Lattice parameter a and maximum atomic spin moment of crystals of space group Imma

For 11 crystals of space group Imma, lattice parameter a and maximum atomic spin moment were calculated with PBE+U using VASP. The results are tabulated below.

\begin{tabular}{lrr}
\hline
crystal & a (Å) & max. spin moment of an atom (μB) \\
\hline
TiCo2O4 & 5.96 & 2.7 \\
K2MnAlF7 & 7.64 & 4.7 \\
NaNi3F7 & 7.01 & 1.9 \\
LiCrSnO4 & 6.05 & 3.0 \\
CsFeNiF6 & 7.38 & 4.4 \\
Li2InNiF7 & 7.57 & 1.8 \\
RbVFeF6 & 7.32 & 3.8 \\
CaLiFe2F7 & 7.35 & 3.8 \\
VMnO4 & 5.85 & 3.8 \\
VCoAg2F7 & 7.62 & 2.8 \\
LiTiCrO4 & 5.96 & 2.9 \\
\hline
\end{tabular}

The maximum atomic spin moment ranges from 1.8 μB for Li2InNiF7 to 4.7 μB for K2MnAlF7. No clear link between the maximum atomic spin moment and the lattice parameter a appears here. These results say nothing about whether each crystal can be made, and some of them exist only as calculated structures.